Unnamed-code calculations with LDA supplied the minimum optical phonon frequency, density and maximum zone-centre phonon frequency without LO shift of the 12 crystals of three elements tabulated below. Being fixed by the formula, the mean atomic mass is listed for reference and was not calculated.

| crystal | structure | mean atomic mass (u) | min. optical phonon at Γ (cm⁻¹) | density (g/cm³) | max. phonon at Γ, no LO shift (cm⁻¹) |
|---|---|---|---|---|---|
| Na2PdC2 | P-3m1 | 35 | 93.18 | 3.46 | 1878.35 |
| TiIrO4 | Cmmm | 51 | −79.03 | 8.20 | 791.63 |
| Si2Ge3C | Imm2 | 48 | 85.04 | 4.63 | 785.06 |
| HfTa2C3 | Immm | 96 | 133.65 | 14.38 | 662.77 |
| CaZrF6 | Fm-3m | 31 | 18.57 | 2.75 | 645.82 |
| Al4PN3 | P-43m | 23 | 241.77 | 3.05 | 591.22 |
| RbAgF3 | cubic perovskite | 50 | 75.56 | 5.39 | 477.77 |
| Ru2AsTe | Pmm2 | 101 | 60.82 | 9.74 | 278.10 |
| GaIn3Se4 | I-42m | 91 | −34.20 | 6.18 | 254.23 |
| CoPdTe4 | P2/m | 113 | 88.57 | 8.40 | 251.49 |
| CoSb6S2 | P-62m | 95 | −167.63 | 7.18 | 191.99 |
| Ge3TeS2 | I4/mmm | 68 | −118.95 | 5.40 | 185.39 |

Of the crystals listed, HfTa2C3 has the highest density, 14.38 g/cm³, and CaZrF6 the lowest, 2.75 g/cm³. Crystals with a higher mean atomic mass tend to have a higher density as well. GaIn3Se4 runs against this tendency: its mean atomic mass of 91 u is higher than that of TiIrO4 (51 u), yet its density, 6.18 g/cm³, is lower than the 8.20 g/cm³ of TiIrO4. Volumes per atom of 24.517 Å³ for GaIn3Se4 and 10.261 Å³ for TiIrO4 explain the order. The atoms of GaIn3Se4 are heavier, yet they take up more room by a greater factor, so GaIn3Se4 is the less dense crystal. In the phonon table, a negative frequency denotes an imaginary mode. Such a mode shows that the structure is not stable in this form.